The table lists the formation energy and volume per atom of 7 crystals of three elements, calculated with PBE+D4 in CP2K 2026.2. The mean atomic mass was not calculated with the method above. It follows from the chemical formula.

| crystal | formation energy (eV/atom) | mean atomic mass (u) | volume per atom (Å³) |
|---|---|---|---|
| K3SbTe4 (I-43m) | -0.59 | 94 | 37.5 |
| Bi2TeSe2 (C2/m) | -0.33 | 141 | 30.3 |
| KLiBr3 (R-3c) | -1.43 | 57 | 28.0 |
| GaSb7As8 (Pm) | 0.00 | 95 | 24.6 |
| Al2GaAs3 (Imm2) | -0.39 | 58 | 22.9 |
| Cd4CuAg7 (P-3m1) | 0.06 | 106 | 18.7 |
| AgBiO2 (P4mm) | -0.63 | 87 | 15.2 |

The formation energy of Cd4CuAg7, 0.06 eV/atom, is the highest value in the table, and that of KLiBr3, -1.43 eV/atom, is the lowest. As a tendency, the formation energy increases with the mean atomic mass, so crystals with a higher mean atomic mass mostly show a higher formation energy. An exception is K3SbTe4, whose mean atomic mass of 94 u is higher than that of Al2GaAs3 (58 u), while its formation energy, -0.59 eV/atom, is lower than that of Al2GaAs3, -0.39 eV/atom. The mean atomic mass is almost equal for KLiBr3 and Al2GaAs3, at 57 u and 58 u, while the formation energy differs clearly, at -1.43 eV/atom and -0.39 eV/atom.